Results for crystals that contain oxygen, volume per atom, effective electron mass, effective hole mass and formation energy

The table lists volume per atom, effective electron mass, effective hole mass and formation energy for 9 crystals that contain oxygen, all calculated with PBE in Quantum ESPRESSO.

```
crystal     structure  volume per atom (Å³)  electron mass (mₑ)  hole mass (mₑ)  formation energy (eV/atom)
Y2ScAlO6        P-6m2                  12.9                 0.9            1.51                     −3.3860
CaHfAl2O6        Imm2                  10.2                 1.2            1.19                     −3.0825
Li2ZrAlBO6        R3m                  13.3                 0.6            1.85                     −2.4691
ScInSiGeO7         P1                  12.6                 0.4            2.16                     −2.3784
Li2WO4         spinel                  11.1                 2.7            1.79                     −2.2337
Ba2SrSn3O9      P-3m1                  14.3                 0.1            1.03                     −2.1136
In2SiO5          Pnma                  13.8                 0.3            3.81                     −1.9908
TiRuO3            R3c                  10.4                 1.3            0.82                     −1.9790
VZn4AlO8         P2/m                  10.5                 0.9            0.74                     −1.8054
```

As a rule, though with exceptions, the volume per atom is smaller in crystals whose effective electron mass is larger. Not every pair follows the tendency. The effective electron mass of Li2WO4 is larger than that of CaHfAl2O6 (2.7 mₑ versus 1.2 mₑ), while its volume per atom of 11.1 Å³ is larger than the 10.2 Å³ of CaHfAl2O6. Ba2SrSn3O9 has the largest volume per atom of the set, 14.3 Å³, while the smallest volume per atom is that of CaHfAl2O6, 10.2 Å³.